## Worked example: formation energy and density of crystals of space group Pm

The following table contains calculated values of formation energy and density for 9 crystals of space group Pm. The calculations were carried out in VASP 6.6.1 with r2SCAN.

```
crystal      formation energy (eV/atom)  density (g/cm³)
Hf3Pt4Si                        −1.0419            15.69
Pt8Si5Ge3                       −0.6095            12.76
Ni3IrSi2Ge2                     −0.4225             8.91
ZnSnN2                          −0.0652             6.48
AlIn7AsN7                       −0.1713             6.42
ZnCd2HgS4                       −0.6700             5.35
AlGaInSb2As                     −0.2757             5.08
Si8GeC7                         −0.0868             3.48
SiGe5P8                          0.2080             3.33
```

The highest formation energy in the table is found for SiGe5P8 (0.2080 eV/atom), and the lowest formation energy for Hf3Pt4Si (−1.0419 eV/atom). When the crystals are compared in pairs, the one with the higher formation energy usually has the lower density. An exception to this tendency is formed by ZnSnN2 and AlGaInSb2As. The formation energy of ZnSnN2 is higher (−0.0652 eV/atom against −0.2757 eV/atom), yet its density (6.48 g/cm³) is higher than that of AlGaInSb2As (5.08 g/cm³).

It should be kept in mind that such calculations cannot tell whether every crystal listed here can actually be made. Some are known only from calculations.